Here are the maximum zone-centre phonon frequency without LO shift, formation energy and shear modulus of 10 crystals that contain hafnium. None of these values is taken from experiment: each comes from my own PBEsol calculation in VASP 6.6.1.

```
crystal     structure  max. phonon at Γ, no LO shift (cm⁻¹)  formation energy (eV/atom)  shear modulus (GPa)
BaSrHfGeO6      F-43m                                796.92                      -2.953               108.07
Hf2CO           P-3m1                                652.52                      -1.834               134.76
HfCo2Si2       I4/mmm                                535.86                      -0.840               114.55
Li2HfNiS4        P2/m                                419.33                      -1.167                32.51
HfBe2Co       Heusler                                541.35                      -0.169                37.00
Hf2RuC       P6_3/mmc                                551.72                      -0.592                95.96
HfInAg2       Heusler                                140.09                      -0.095                29.61
HfSiO4          F-43m                               1070.91                      -3.118                22.20
HfZnN2           R-3m                                630.85                      -1.041                56.15
Mg2HfTiO6          R3                                684.99                      -3.179                82.75
```

The formation energy and the maximum zone-centre phonon frequency without LO shift tend to move in opposite directions: where the formation energy is higher, the maximum zone-centre phonon frequency without LO shift is mostly lower. I note an exception in Hf2RuC and Li2HfNiS4: Hf2RuC has the higher formation energy (-0.592 eV/atom, against -1.167 eV/atom for Li2HfNiS4), while its maximum zone-centre phonon frequency without LO shift of 551.72 cm⁻¹ is higher than the 419.33 cm⁻¹ of Li2HfNiS4.